Density and Debye temperature of crystals that contain titanium

This table gives calculated density and Debye temperature for 12 crystals that contain titanium. The calculations used PBEsol and were run in the unnamed code.

```
crystal     structure  density (g/cm³)  elastic Debye temperature (K)
TiVIrMo         F-43m             11.4                          449.9
TiAlIrRu         P4mm             11.1                          446.4
Ti6Co2NiW3       Cmmm              9.9                          355.6
ZrHfTiN3         Imm2              9.1                          639.2
Ti3SnPb2O9      P-3m1              7.6                          516.6
Ti2MoGe2       P4/mbm              7.3                          470.6
Zr2TiN3         P-3m1              6.9                          736.2
Zr2TiPdSi4         Pm              5.9                          364.5
Ba2SrTi3O9      P-3m1              5.9                          636.6
Ti2VC2N          I4mm              5.5                          971.0
TiC         rock salt              5.0                          945.6
TiNbSi4          F222              5.0                          698.0
```

The density mostly goes down as the Debye temperature goes up. The tendency does not hold for ZrHfTiN3 and Zr2TiPdSi4. With 639.2 K, ZrHfTiN3 has a higher Debye temperature than Zr2TiPdSi4 (364.5 K), while its density, 9.1 g/cm³, is higher than that of Zr2TiPdSi4 (5.9 g/cm³). ZrHfTiN3 and Ba2SrTi3O9 are almost level in Debye temperature, at 639.2 K and 636.6 K. In density they are well apart, at 9.1 g/cm³ and 5.9 g/cm³.

Some of these crystals exist only on paper. Whether the others can all be made is not something these calculations show.